Using PET-OMAD-S+D3(BJ) in UPET, we calculated the layer spacing, mean nearest-neighbour distance and energy above the bulk of 6 sheets that contain zirconium, which the table below summarizes.

\begin{tabular}{lrrr}
\hline
crystal & layer spacing (Å) & mean nearest-neighbour distance (Å) & energy above the bulk (J/m²) \\
\hline
ZrMoTeO8 & 6.2378 & 1.83 & 0.514 \\
ZrHf2S6 & 5.5687 & 2.52 & 0.701 \\
ZrNCl & 8.9169 & 2.31 & 0.446 \\
ZrTiSeS5 & 8.6687 & 2.33 & 0.657 \\
ZrPtSe2S2 & 5.6553 & 2.47 & 0.791 \\
ZrTiN2Cl2 & 8.8590 & 2.21 & 0.463 \\
\hline
\end{tabular}

The layer spacing is largest for ZrNCl (8.9169 Å) and smallest for ZrHf2S6 (5.5687 Å). Crystals with a higher energy above the bulk tend to have a smaller layer spacing.

ZrTiSeS5 departs from this trend. Its energy above the bulk is higher than that of ZrMoTeO8 (0.657 J/m² against 0.514 J/m²), yet its layer spacing is larger (8.6687 Å against 6.2378 Å). For the 3 crystals that contain sulfur, the mean layer spacing is 6.6309 Å. The remaining crystals average 8.0046 Å.